Each row gives effective hole mass, minimum direct gap and effective electron mass for one of 13 crystals that contain sulfur. The numbers were calculated with PBE+D3(BJ), using VASP 6.6.1. Structure relaxation was done separately, with PBEsol.

| crystal | structure | hole mass (mₑ) | minimum direct gap (eV) | electron mass (mₑ) |
|---|---|---|---|---|
| Cd3HgSe2S2 | Pmm2 | 0.14 | 0.362 | 0.050 |
| Zn3Hg2SeS4 | R3m | 0.23 | 0.551 | 0.082 |
| Zn5Se4S | R3m | 0.27 | 1.405 | 0.117 |
| Zn4TeSeS2 | P3m1 | 0.28 | 0.448 | 0.132 |
| MgZn3TeS3 | P3m1 | 0.29 | 0.410 | 0.166 |
| Mg5TeS4 | R3m | 0.45 | 1.215 | 0.248 |
| MgZn2CdS4 | P3m1 | 0.53 | 1.923 | 0.191 |
| Na3LiS4 | P-6m2 | 0.86 | 1.183 | 0.445 |
| LiAgCS3 | Cc | 1.02 | 1.555 | 1.998 |
| MgAg2SiS4 | I-4 | 1.12 | 2.012 | 0.230 |
| Rb2S3 | Cmc2_1 | 2.75 | 1.449 | 0.607 |
| Cs2S3 | Cmc2_1 | 3.25 | 1.469 | 0.665 |
| CsCSN | Pnma | 4.26 | 4.252 | 0.896 |

LiAgCS3 has the largest effective electron mass here (1.998 mₑ). Cd3HgSe2S2 has the smallest (0.050 mₑ). Crystals with a larger effective electron mass mostly have a larger effective hole mass as well.

Na3LiS4 and MgAg2SiS4 go against this tendency. Na3LiS4 has the larger effective electron mass (0.445 mₑ against 0.230 mₑ), but its effective hole mass is smaller (0.86 mₑ against 1.12 mₑ). The comparison of LiAgCS3 with Rb2S3 gives one more exception. Here LiAgCS3 has the larger effective electron mass of the two, at 1.998 mₑ compared with 0.607 mₑ. But LiAgCS3 has a smaller effective hole mass, at 1.02 mₑ compared with 2.75 mₑ for Rb2S3. Averaged over the 4 crystals that contain selenium, the effective electron mass is 0.095 mₑ. For the rest it is 0.605 mₑ.